Table of bulk modulus, maximum zone-centre phonon frequency without LO shift and linear thermal expansion coefficient at 300 K for crystals of space group Pm-3m

Listed below are the bulk modulus, maximum zone-centre phonon frequency without LO shift and linear thermal expansion coefficient at 300 K of 14 crystals of space group Pm-3m. All values were calculated with PBEsol in VASP 6.6.1.

<table>
<tr><th>crystal</th><th>bulk modulus (GPa)</th><th>max. phonon at Γ, no LO shift (cm⁻¹)</th><th>linear thermal expansion at 300 K (×10⁻⁶/K)</th></tr>
<tr><td>ScAl3N4</td><td>241.81</td><td>704.6</td><td>9</td></tr>
<tr><td>Sc3InC</td><td>105.53</td><td>451.2</td><td>8</td></tr>
<tr><td>Ca3TlN</td><td>52.92</td><td>282.7</td><td>15</td></tr>
<tr><td>K3IO</td><td>21.13</td><td>214.5</td><td>31</td></tr>
<tr><td>BaSr3O4</td><td>88.49</td><td>291.5</td><td>14</td></tr>
<tr><td>ZnNi3C</td><td>219.65</td><td>644.4</td><td>9</td></tr>
<tr><td>VO</td><td>283.35</td><td>561.8</td><td>6</td></tr>
<tr><td>Ti3AlC</td><td>162.71</td><td>709.1</td><td>6</td></tr>
<tr><td>Hf3TiC4</td><td>254.35</td><td>607.1</td><td>6</td></tr>
<tr><td>Sr3CaSe4</td><td>46.90</td><td>161.0</td><td>15</td></tr>
<tr><td>InNi3N</td><td>210.41</td><td>539.6</td><td>11</td></tr>
<tr><td>Mg3CdO4</td><td>154.58</td><td>567.9</td><td>13</td></tr>
<tr><td>Ca3GeN</td><td>60.17</td><td>348.2</td><td>12</td></tr>
<tr><td>SrCa3F8</td><td>83.54</td><td>392.8</td><td>19</td></tr>
</table>

- The maximum zone-centre phonon frequency without LO shift is highest for Ti3AlC (709.1 cm⁻¹) and lowest for Sr3CaSe4 (161.0 cm⁻¹).
- Crystals with a higher bulk modulus tend to have a higher maximum zone-centre phonon frequency without LO shift.
- VO runs against this tendency: its bulk modulus is higher than that of Ti3AlC (283.35 GPa vs. 162.71 GPa), but its maximum zone-centre phonon frequency without LO shift is lower (561.8 cm⁻¹ vs. 709.1 cm⁻¹).
- The 4 crystals that contain calcium have a mean maximum zone-centre phonon frequency without LO shift of 296.2 cm⁻¹, the others one of 529.2 cm⁻¹.